# The minimum optical phonon frequency, maximum zone-centre phonon frequency without LO shift and volume per atom of crystals that contain indium

This table collects calculated minimum optical phonon frequency, maximum zone-centre phonon frequency without LO shift and volume per atom for 11 crystals that contain indium. The calculations were carried out in UPET with PET-MAD-S 1.6.

```
crystal       structure  min. optical phonon at Γ (cm⁻¹)  max. phonon at Γ, no LO shift (cm⁻¹)  volume per atom (Å³)
In5B3N8            Cmm2                             -299                                 894.9                  11.3
Al6InAs2N5         Imm2                               34                                 731.0                  13.8
Sc6InN7            R-3m                               87                                 674.5                  11.4
Ti4AlInC2         P-6m2                               87                                 620.9                  14.4
BeInAs         P6_3/mmc                              -29                                 588.5                  21.2
YIn2N3            P-3m1                              104                                 573.3                  13.2
AlIn3Sb2As2         R3m                               31                                 360.1                  30.1
Al3Ga2InSb6          Cm                               40                                 317.6                  30.2
In4AsP3              Cm                               52                                 314.5                  26.4
GaInSe2            I222                              -49                                 255.2                  26.1
Ga2In4Sb3As3       P3m1                               26                                 250.5                  29.7
```

On the whole, crystals with a higher maximum zone-centre phonon frequency without LO shift have a smaller volume per atom, although the pattern is not perfect. AlIn3Sb2As2 and GaInSe2 are a case where the tendency fails, since AlIn3Sb2As2 has the higher maximum zone-centre phonon frequency without LO shift (360.1 cm⁻¹ compared with 255.2 cm⁻¹) but a volume per atom that is larger (30.1 Å³ compared with 26.1 Å³). Looking at the volume per atom, the two ends of the range are Al3Ga2InSb6 at 30.2 Å³ and In5B3N8 at 11.3 Å³. Where the table gives a negative phonon frequency, this is to be understood as an imaginary one, and it implies that the crystal is not stable in the structure shown.